Volume per atom and density of crystals of four elements

Each row of the table is one of 13 crystals of four elements. The columns give the volume per atom and density. These are results of PBE+D3(BJ) calculations in the unnamed code.

<table>
<tr><th>crystal</th><th>structure</th><th>volume per atom (Å³)</th><th>density (g/cm³)</th></tr>
<tr><td>SrPbPI</td><td>Pmm2</td><td>43.169</td><td>4.35</td></tr>
<tr><td>Bi3SbTe5S</td><td>Cm</td><td>32.187</td><td>7.32</td></tr>
<tr><td>ZrSnSe2S2</td><td>P3m1</td><td>23.782</td><td>5.03</td></tr>
<tr><td>HfSnSeS3</td><td>C2/m</td><td>23.064</td><td>5.67</td></tr>
<tr><td>Zr3TiSe7S</td><td>P3m1</td><td>22.994</td><td>5.45</td></tr>
<tr><td>Mo4Te6SeS</td><td>Pm</td><td>22.895</td><td>7.62</td></tr>
<tr><td>TaMo2SnSe8</td><td>P-6m2</td><td>21.353</td><td>7.28</td></tr>
<tr><td>Mo4Te3Se4S</td><td>P3m1</td><td>20.969</td><td>7.36</td></tr>
<tr><td>Ti2TeSeS2</td><td>P3m1</td><td>20.552</td><td>4.93</td></tr>
<tr><td>ZrSnN2Cl2</td><td>Pmm2</td><td>19.668</td><td>4.35</td></tr>
<tr><td>Mo4TeSe4S3</td><td>P3m1</td><td>19.249</td><td>6.64</td></tr>
<tr><td>InAgCl2F2</td><td>P4mm</td><td>18.167</td><td>5.05</td></tr>
<tr><td>LiH3CS3</td><td>Pna2_1</td><td>17.707</td><td>1.39</td></tr>
</table>

The density does not tell us much about the volume per atom here. The density follows from two numbers. One is the mean atomic mass in u. The other is the volume per atom in Å³. Their ratio times 1.6605 gives the density in g/cm³. The highest density in the table belongs to Mo4Te6SeS, at 7.62 g/cm³. The lowest belongs to LiH3CS3, at 1.39 g/cm³. The mean density is 7.22 g/cm³ for the 4 crystals that contain molybdenum. It is 4.84 g/cm³ for the others.